The ionisation energy, mean nearest-neighbour distance, minimum direct gap and surface energy of 13 films that contain phosphorus follow, all computed in the unnamed code with r2SCAN+rVV10.

```
crystal           crystal structure    film  ionisation energy (eV)  mean nearest-neighbour distance (Å)  minimum direct gap (eV)  surface energy (J/m²)
Li3PS4(100)                   I-42m  13.9 Å                     6.0                                2.165                    2.517                   0.63
AlGaIn3P5(010)                   Cm   8.1 Å                     5.6                                2.400                    1.574                   0.91
Al3GaP2N2(11-20)               P3m1   3.5 Å                     6.1                                1.975                    3.079                   0.59
ZnSnAsP(010)                     Cc   8.1 Å                     5.2                                2.408                    1.209                   0.85
SrCaCu2P2(11-20)              P-3m1   6.0 Å                     4.0                                2.475                    0.679                   1.32
Al2PN(11-20)                   P3m1   5.2 Å                     5.6                                1.958                    2.004                   0.93
AlP(10-10)                 wurtzite  16.7 Å                     5.9                                2.336                    2.270                   1.04
CoP2(010)                    P2_1/c  11.1 Å                     5.4                                2.165                    0.447                   2.06
LaZnPO(100)                  P4/nmm   6.0 Å                     3.9                                2.316                    1.107                   1.24
BP(110)                 zinc blende  11.3 Å                     5.8                                1.933                    1.369                   2.33
Ga3As2P(100)                  I-4m2  10.0 Å                     5.3                                2.386                    1.559                   0.92
YPO4(110)                  I4_1/amd   9.7 Å                     7.7                                1.665                    5.383                   1.24
HgP4(010)                    P2_1/c  10.4 Å                     5.1                                2.258                    0.687                   0.85
```

The minimum direct gap is largest for YPO4(110), at 5.383 eV, and smallest for CoP2(010), at 0.447 eV. As a rule, where the ionisation energy is higher, the minimum direct gap is larger too. Not every pair follows the rule. The ionisation energy of CoP2(010) is higher than that of LaZnPO(100), 5.4 eV against 3.9 eV, yet its minimum direct gap, 0.447 eV, is smaller than that of LaZnPO(100), 1.107 eV.